### Crystals of four elements: elastic constant C11, elastic constant C12, shear modulus and volume per atom

Below are calculated elastic constant C11, elastic constant C12, shear modulus and volume per atom for 6 crystals of four elements. The values come from PBE calculations run in the unnamed code.

| crystal | structure | C11 (GPa) | C12 (GPa) | shear modulus (GPa) | volume per atom (Å³) |
|---|---|---|---|---|---|
| Sc2AlGaO6 | R3 | 330.69 | 159 | 82.5 | 10.518 |
| ZnInTlO4 | R3m | 179.70 | 118 | 34.7 | 14.180 |
| NiCuAgSn | F-43m | 124.34 | 112 | 25.3 | 15.444 |
| Sr2TiNbO6 | P4/mmm | 337.14 | 90 | 98.7 | 12.837 |
| Sr2TiSnO6 | P4/mmm | 290.09 | 87 | 96.1 | 13.039 |
| Ga4SbAs2P | P-42m | 94.81 | 40 | 38.0 | 24.464 |

The volume per atom ranges from 10.518 Å³ for Sc2AlGaO6 to 24.464 Å³ for Ga4SbAs2P. Across the table, the elastic constant C11 largely falls as the volume per atom rises. Compare Sr2TiNbO6 and Sc2AlGaO6: volume per atom 12.837 Å³ and 10.518 Å³, elastic constant C11 337.14 GPa and 330.69 GPa. Despite the larger volume per atom, Sr2TiNbO6 has the higher elastic constant C11.